## Crystals of space group I4/mmm and their calculated bulk modulus and density of states near the Fermi level

Using HSE06 in the unnamed plane-wave code, we obtain the bulk modulus and density of states near the Fermi level of 16 crystals of space group I4/mmm. The table below lists the results.

```
crystal     bulk modulus (GPa)  DOS within 0.2 eV of the Fermi level (states/eV per atom)
Pt3Re                   330.17                                                        0.5
Ti3C2N                  290.94                                                        0.2
TaPt2                   275.65                                                        0.3
NbPt2                   263.06                                                        0.3
WSi2                    241.18                                                        0.1
Nb2Ru                   239.56                                                        0.6
TiCo2Si2                205.39                                                        0.3
Al4Co2AgRu              181.45                                                        0.2
V2Ga                    174.64                                                        0.5
V2Al                    166.25                                                        0.5
InNi3                   165.98                                                        0.5
NbGe2                   159.03                                                        0.2
NbAl5Ni2                146.02                                                        0.2
CoGe2                   137.22                                                        0.4
AlCu5Hg2                107.75                                                        0.2
Tl4Bi3Sb                 33.60                                                        0.5
```

Pt3Re has the highest bulk modulus in the table, 330.17 GPa, and Tl4Bi3Sb has the lowest, 33.60 GPa. In this table, the density of states near the Fermi level does not follow the bulk modulus in any clear way. Averaged over the 3 crystals that contain platinum, the bulk modulus is 289.63 GPa, compared with 173.00 GPa for the rest.